The rows hold 9 crystals of space group Imm2 that contain boron. Their band gap, formation energy, lattice parameter c and mean nearest-neighbour distance are calculated values, obtained with PBE in GPAW 26.7.0.

```json
[
  {"crystal": "InB2Sb3", "band gap (eV)": 0.000, "formation energy (eV/atom)": 0.3618, "c (Å)": 5.8105, "mean nearest-neighbour distance (Å)": 2.38},
  {"crystal": "Ga2WB2", "band gap (eV)": 0.000, "formation energy (eV/atom)": 0.2799, "c (Å)": 5.5831, "mean nearest-neighbour distance (Å)": 2.05},
  {"crystal": "In2BAsP2", "band gap (eV)": 0.298, "formation energy (eV/atom)": -0.0870, "c (Å)": 5.6990, "mean nearest-neighbour distance (Å)": 2.21},
  {"crystal": "B3AsN2", "band gap (eV)": 0.000, "formation energy (eV/atom)": -0.1915, "c (Å)": 4.0433, "mean nearest-neighbour distance (Å)": 1.67},
  {"crystal": "B5P3N2", "band gap (eV)": 0.604, "formation energy (eV/atom)": -0.3365, "c (Å)": 4.2175, "mean nearest-neighbour distance (Å)": 1.72},
  {"crystal": "B3P2N", "band gap (eV)": 0.709, "formation energy (eV/atom)": -0.3483, "c (Å)": 4.2605, "mean nearest-neighbour distance (Å)": 1.73},
  {"crystal": "Al2BAsP2", "band gap (eV)": 0.977, "formation energy (eV/atom)": -0.3573, "c (Å)": 5.3530, "mean nearest-neighbour distance (Å)": 2.15},
  {"crystal": "B3PN2", "band gap (eV)": 0.709, "formation energy (eV/atom)": -0.4832, "c (Å)": 3.9607, "mean nearest-neighbour distance (Å)": 1.65},
  {"crystal": "AlB2N3", "band gap (eV)": 3.035, "formation energy (eV/atom)": -0.9977, "c (Å)": 3.9384, "mean nearest-neighbour distance (Å)": 1.62}
]
```

The largest mean nearest-neighbour distance belongs to InB2Sb3 (2.38 Å), and the smallest mean nearest-neighbour distance to AlB2N3 (1.62 Å). Sort the rows by mean nearest-neighbour distance, and the lattice parameter c mostly rises along with it. Compare Al2BAsP2 with Ga2WB2. The mean nearest-neighbour distance is 2.15 Å for Al2BAsP2 and 2.05 Å for Ga2WB2. The lattice parameter c is 5.3530 Å and 5.5831 Å. So Al2BAsP2 has the larger mean nearest-neighbour distance and yet the smaller lattice parameter c.